## Calculated density of states near the Fermi level, volume per atom and density of crystals of space group Pmm2

Below are density of states near the Fermi level, volume per atom and density for 10 crystals of space group Pmm2. These are calculated values, obtained with PBEsol in GPAW. The mean atomic mass is not a calculated result. It follows from the formula.

```
crystal     DOS within 0.2 eV of the Fermi level (states/eV per atom)  volume per atom (Å³)  density (g/cm³)  mean atomic mass (u)
MnFeCoNi                                                        1.200                10.645              8.9                  57.1
Nb2VWC4                                                         0.682                10.500              9.3                  58.6
Ag3As                                                           0.298                17.139              9.7                  99.6
Cu3Ag3Sn2                                                       0.268                16.136              9.7                  94.0
Cu6SnPb                                                         0.272                14.457             10.2                  88.4
Cu3Ag3SnBi                                                      0.259                17.105             10.2                 105.2
NiAg3                                                           0.586                15.118             10.5                  95.6
NiRu                                                            1.251                11.947             11.1                  79.9
FeNi2Pt                                                         0.959                12.042             12.7                  92.1
PtRuW2                                                          0.764                14.779             18.6                 166.0
```

- The volume per atom and the mean atomic mass tend to increase together in this table.
- Compare Ag3As with PtRuW2. The volume per atom is 17.139 Å³ for Ag3As and 14.779 Å³ for PtRuW2. The mean atomic mass is 99.6 u for Ag3As and 166.0 u for PtRuW2, so Ag3As has the lower mean atomic mass despite its larger volume per atom.
- Ag3As has the largest volume per atom in the table, at 17.139 Å³. Nb2VWC4 has the smallest, at 10.500 Å³.